**Calculated Young's modulus, elastic constant C44, elastic constant C12 and lattice parameter a for crystals of space group P-3m1 that contain nitrogen**

For 14 crystals of space group P-3m1 that contain nitrogen, the table gives the Young's modulus, elastic constant C44, elastic constant C12 and lattice parameter a as calculated with PET-OMAD-S in UPET 0.3.1.

| crystal | Young's modulus (GPa) | C44 (GPa) | C12 (GPa) | a (Å) |
|---|---|---|---|---|
| Zr2TaC2N | 388 | 190.72 | 140.85 | 3.22 |
| Sc5InN6 | 327 | 115.38 | 101.90 | 3.19 |
| CaMg2N2 | 188 | 95.75 | 69.19 | 3.53 |
| Zr4Al2CN | 203 | 89.71 | 71.55 | 3.25 |
| ZrNb2MoN4 | 415 | 180.37 | 177.84 | 2.94 |
| Hf4Mo2CN5 | 340 | 122.90 | 176.42 | 3.05 |
| NbMo3N4 | 502 | 269.94 | 223.89 | 2.85 |
| WMo5N6 | 508 | 289.03 | 238.39 | 2.83 |
| Hf2TaC2N | 423 | 208.66 | 142.25 | 3.20 |
| ZrTaN2 | 409 | 177.94 | 126.11 | 2.99 |
| ZrHf2C2N | 398 | 183.38 | 124.34 | 3.25 |
| LaGa2N3 | 230 | 56.85 | 192.26 | 3.23 |
| TiNb2N3 | 352 | 188.75 | 157.25 | 3.03 |
| Ti2TaC2N | 423 | 199.38 | 146.96 | 3.05 |

Of all entries, CaMg2N2 shows the largest lattice parameter a (3.53 Å), while WMo5N6 shows the smallest lattice parameter a (2.83 Å). The lattice parameter a and the Young's modulus mostly move in opposite directions in this table. The tendency fails for Hf2TaC2N against TiNb2N3: the lattice parameter a of Hf2TaC2N is larger (3.20 Å versus 3.03 Å), and still its Young's modulus is higher (423 GPa versus 352 GPa). Compare also ZrHf2C2N and Sc5InN6: the lattice parameter a is 3.25 Å for ZrHf2C2N and 3.19 Å for Sc5InN6, so ZrHf2C2N has the larger lattice parameter a. The Young's modulus, however, is higher for ZrHf2C2N (398 GPa) than for Sc5InN6 (327 GPa). In the series Ti2TaC2N 3.05 Å, Zr2TaC2N 3.22 Å, Hf2TaC2N 3.20 Å, one element moves down a group, but the lattice parameter a neither rises nor falls all the way. The lattice parameter a hardly separates ZrHf2C2N (3.25 Å) from LaGa2N3 (3.23 Å), but the Young's modulus does, with 398 GPa against 230 GPa.